I ran rVV10 calculations in the unnamed code for 16 point defects in crystals that contain sulfur, and the table gives their substitution energy and change in volume per atom.

```
crystal,crystal structure,defect,substitution energy (eV),change in volume (%)
HfS2,CdI2 type,"Re-doped, cell of 27 atoms",4.69,-1.62
GaS,R-3m,"Bi-doped, cell of 52 atoms",2.71,2.10
HfTiSe2S2,P3m1,"P-doped, cell of 24 atoms",2.31,-1.50
WMo3Te4S4,P3m1,"Fe-doped, cell of 36 atoms",1.97,-0.33
Zr2TeSe2S,P3m1,"Ta-doped, cell of 24 atoms",1.67,-1.72
Ga3Se2S,P3m1,"As-doped, cell of 36 atoms",1.44,-0.37
Bi2Te2S,R-3m,"Si-doped, cell of 35 atoms",1.43,-1.44
Bi4Se3S3,Pm,"Si-doped, cell of 40 atoms",1.02,1.09
Mo4Te4Se3S,P3m1,"Sb-doped, cell of 36 atoms",0.97,-0.43
HfWTe2S2,P3m1,"Sb-doped, cell of 24 atoms",0.82,0.25
As2S3,P2_1/c,"Br-doped, cell of 40 atoms",0.44,-0.07
Mo2Te3S,P3m1,"As-doped, cell of 24 atoms",0.24,-1.39
PdSeS,P2_1/c,"Sb-doped, cell of 24 atoms",0.04,-1.68
Sn2Sb2Te4S,P-3m1,"Se-doped, cell of 36 atoms",-0.28,-0.89
GeS2,P4_2/nmc,"Si-doped, cell of 24 atoms",-0.87,-0.79
TiNb2PtS8,P3m1,"Hf-doped, cell of 48 atoms",-1.40,0.75
```

Knowing the change in volume per atom of a crystal in this set says little about its substitution energy. Averaged over the 3 crystals that contain hafnium, the substitution energy is 2.61 eV. For the rest it is 0.72 eV. At the top of the substitution energy range is Re-doped HfS2 with 4.69 eV, and at the bottom is Hf-doped TiNb2PtS8 with -1.40 eV. All defects here are neutral. Their energies refer to atoms exchanged with the pure elements.